**Crystals that contain silicon: calculated density and volume per atom**

The table below lists the density and volume per atom of 12 crystals that contain silicon, as calculated with rVV10 in VASP.

```
crystal            density (g/cm³)  volume per atom (Å³)
Si2GeSn (R3m)                 4.01                  25.6
SrSi2 (P4_332)                3.34                  23.8
SiGe2 (I-4m2)                 4.12                  23.3
SiS2 (P2_1/c)                 2.22                  23.0
LaSi2 (P4_332)                4.76                  22.7
SiSe2 (CdI2 type)             4.60                  22.4
SiS (Cmc2_1)                  2.24                  22.3
SiSn3C2 (P3m1)                5.72                  19.8
WSi2 (I4/mmm)                 9.57                  13.9
CoWSi (Pnma)                 11.70                  12.8
Hf2Si4C5 (R-3m)               6.67                  12.0
Ge2SiN4 (R3m)                 5.46                  10.0
```

Comparing the columns shows that a lower density mostly accompanies a larger volume per atom, even if the pattern has exceptions. The tendency does not hold for Si2GeSn and SiS2. Here the crystal with the larger volume per atom is Si2GeSn (25.6 Å³ against 23.0 Å³), but the density of Si2GeSn (4.01 g/cm³) is higher than that of SiS2 (2.22 g/cm³). That Si2GeSn is denser than SiS2 while having the larger volume per atom is explained entirely by the masses of the atoms. In Si2GeSn they average 62 u, in SiS2 they average 31 u, and density is the mean atomic mass over the volume per atom. Looking at the volume per atom column, Si2GeSn stands at the top with 25.6 Å³, whereas Ge2SiN4, at 10.0 Å³, has the smallest volume per atom of the table.